**A comparison of transverse speed of sound, lattice parameter a, bulk modulus and band gap across crystals of space group Fm-3m that contain fluorine**

For this report I calculated the transverse speed of sound, lattice parameter a, bulk modulus and band gap of 14 crystals of space group Fm-3m that contain fluorine, using PBE in VASP 6.6.1, and the results are gathered in the table below. It is worth bearing in mind that PBE usually gives band gaps smaller than those measured. Whether each of these crystals can be made is not something this type of calculation can show, and some of them exist only on paper.

| crystal | transverse speed of sound (km/s) | a (Å) | bulk modulus (GPa) | band gap (eV) |
|---|---|---|---|---|
| Cs2PbF6 | 1.0 | 9.4886 | 12 | 3.737 |
| Cs2GeF6 | 1.2 | 9.1792 | 15 | 6.002 |
| Cs2SiF6 | 1.3 | 9.0626 | 16 | 6.897 |
| Rb2SiF6 | 1.6 | 8.6100 | 18 | 6.985 |
| K2NiF6 | 1.8 | 8.2738 | 20 | 1.677 |
| K2SiF6 | 1.9 | 8.2607 | 20 | 7.198 |
| Cs2NaYF6 | 2.0 | 9.1894 | 31 | 6.887 |
| Cs2RbGaF6 | 1.8 | 9.3321 | 32 | 5.913 |
| Cs2NaInF6 | 1.9 | 9.0668 | 32 | 5.284 |
| Cs2KGaF6 | 2.0 | 9.1562 | 33 | 6.013 |
| Ag2SiF6 | 1.2 | 7.8681 | 33 | 2.373 |
| Rb2NaYF6 | 2.3 | 8.9955 | 34 | 6.492 |
| K2MgZnF6 | 3.3 | 8.1778 | 69 | 5.484 |
| KNaZn2F6 | 2.9 | 8.1926 | 72 | 3.428 |

There is a general tendency for the transverse speed of sound to be higher where the bulk modulus is higher. One exception concerns Ag2SiF6 and K2SiF6. The bulk modulus is higher for Ag2SiF6 (33 GPa) than for K2SiF6 (20 GPa), while the transverse speed of sound of Ag2SiF6, at 1.2 km/s, is lower than that of K2SiF6, at 1.9 km/s.